The table lists the band gap, ionisation energy and electron affinity of 11 films that contain phosphorus, calculated with TPSS in VASP. Structures were not relaxed with the method used here but earlier, with PBEsol.

```
crystal	crystal structure	film	band gap (eV)	ionisation energy (eV)	electron affinity (eV)
Al3Ga2As3P2(100)	Imm2	4.0 Å	1.89	5.5	3.563
GaAlP2(11-20)	P3m1	3.8 Å	2.19	5.9	3.724
Al2PN(11-20)	R3m	6.9 Å	1.55	5.3	3.747
Al2Ga4BiSbP4(11-20)	–	8 Å, Bi at the surface	0.89	4.8	3.900
Al2Ga4SbAsP4(11-20)	–	8 Å, As at the surface	1.03	5.2	4.147
Al5As2P3(11-20)	R3m	7.9 Å	1.30	5.6	4.343
BP(10-10)	wurtzite	11.0 Å	0.56	5.0	4.404
GaIn4Sb2P3(11-20)	R3m	6.4 Å	0.41	4.9	4.522
Ga3In2As4P(100)	I-4m2	6.1 Å	0.23	4.9	4.657
Al3AsP2(11-20)	P3m1	9.8 Å	0.94	5.6	4.680
AlGa2In2P5(010)	Imm2	6.0 Å	0.25	5.2	4.917
```

The electron affinity ranges from 3.563 eV for Al3Ga2As3P2(100) to 4.917 eV for AlGa2In2P5(010). On the whole, the band gap is smaller where the electron affinity is larger. Against this tendency, Al5As2P3(11-20) has a larger electron affinity than Al2Ga4BiSbP4(11-20) (4.343 eV against 3.900 eV) and still a larger band gap (1.30 eV against 0.89 eV). Averaged over the 3 crystals that contain indium, the electron affinity is 4.699 eV, compared with 4.064 eV for the rest.